# Results for crystals that contain bromine: band gap, density and mean nearest-neighbour distance

In this table you will find 10 crystals that contain bromine. I computed their band gap, density and mean nearest-neighbour distance with r2SCAN, running VASP 6.6.1. The mean atomic mass is taken from the formula, so it is not a calculated result like the rest of the table.

| crystal | band gap (eV) | density (g/cm³) | mean atomic mass (u) | mean nearest-neighbour distance (Å) |
|---|---|---|---|---|
| Ta2Br (C2/m) | 0.000 | 12.56 | 147 | 2.68 |
| Hg4CBr4 (I4/mmm) | 0.000 | 9.18 | 126 | 2.70 |
| Cu3AgBr4 (P-43m) | 0.812 | 5.26 | 77 | 2.49 |
| CsPbIBr2 (Amm2) | 1.787 | 4.65 | 125 | 3.25 |
| NaBr (CsCl type) | 3.833 | 3.44 | 51 | 3.18 |
| La2B4BrClO8 (P1) | 4.550 | 4.24 | 35 | 1.68 |
| CsCaIBr2 (P4/mmm) | 4.809 | 3.76 | 92 | 3.15 |
| RbCaBr3 (cubic perovskite) | 4.815 | 3.31 | 73 | 3.08 |
| BaBr2 (fluorite) | 5.209 | 4.29 | 99 | 3.34 |
| Cs2Sr2BrCl5 (I4/mmm) | 5.414 | 3.10 | 70 | 3.08 |

- The density ranges from 3.10 g/cm³ for Cs2Sr2BrCl5 up to 12.56 g/cm³ for Ta2Br.
- As a rough rule, the larger the band gap, the lower the density, with some exceptions.
- Not every pair fits. For BaBr2 and NaBr the band gap is 5.209 eV and 3.833 eV, the density 4.29 g/cm³ and 3.44 g/cm³, so BaBr2 has the higher density in spite of its larger band gap.